This table collects calculated minimum direct gap and Young's modulus for 12 crystals that contain gallium, obtained with PBE+D3(BJ) as implemented in VASP.

| crystal | structure | minimum direct gap (eV) | Young's modulus (GPa) |
|---|---|---|---|
| ScGaO3 | P3m1 | 1.73 | 131.8 |
| GaAs | wurtzite | 0.41 | 103.7 |
| Ga3P3H2 | R3m | 1.46 | 77.5 |
| GaAlSb2 | P-4m2 | 0.54 | 75.5 |
| AlGaSeS | P3m1 | 1.68 | 50.3 |
| Cs2NaGaF6 | Fm-3m | 5.95 | 50.0 |
| GaInS2 | Pm | 1.05 | 48.1 |
| GaInS2 | P6_3mc | 1.00 | 47.0 |
| GaInSe3 | R3m | 0.41 | 45.6 |
| Ga4Te2SeS | Cm | 0.54 | 43.6 |
| LaGaTe3 | P3m1 | 0.33 | 36.0 |
| AlGaCl6 | C2 | 3.84 | 28.4 |

Sorting the entries by Young's modulus gives no recognizable pattern in the minimum direct gap. Although the Young's modulus of AlGaSeS (50.3 GPa) is close to that of Cs2NaGaF6 (50.0 GPa), their minimum direct gap differs clearly, at 1.68 eV and 5.95 eV.

These results say nothing about whether each crystal can be made. Several exist only on paper.